Here are the effective electron mass and band gap of 7 crystals of space group Pm, as obtained from optB86b-vdW calculations with VASP. These runs start from structures that had already been relaxed with PBEsol. The calculations do not produce the mean atomic mass. It is taken from the formula.

```
crystal,mean atomic mass (u),electron mass (mₑ),band gap (eV)
Na6Mn2AsPC2O14,23,0.57,1.5
Al2GaInO6,33,0.31,2.6
HfSi4GeN8,34,0.95,2.9
HfSi2GeO8,36,0.60,2.0
LaYScBiO6,58,1.02,2.1
In4SeS3,79,0.22,0.7
In4Se3S,91,0.18,0.4
```

There is a tendency for the band gap to be larger where the effective electron mass is larger. The trend breaks for HfSi2GeO8 and Al2GaInO6. Although HfSi2GeO8 has the larger effective electron mass of the two (0.60 mₑ and 0.31 mₑ), its band gap is smaller, at 2.0 eV against 2.6 eV. Of all entries, HfSi4GeN8 has the largest band gap (2.9 eV), while the band gap of In4Se3S is smallest (0.4 eV). Not all of these crystals are necessarily possible to make, and calculations like these cannot decide that. Some exist only on paper.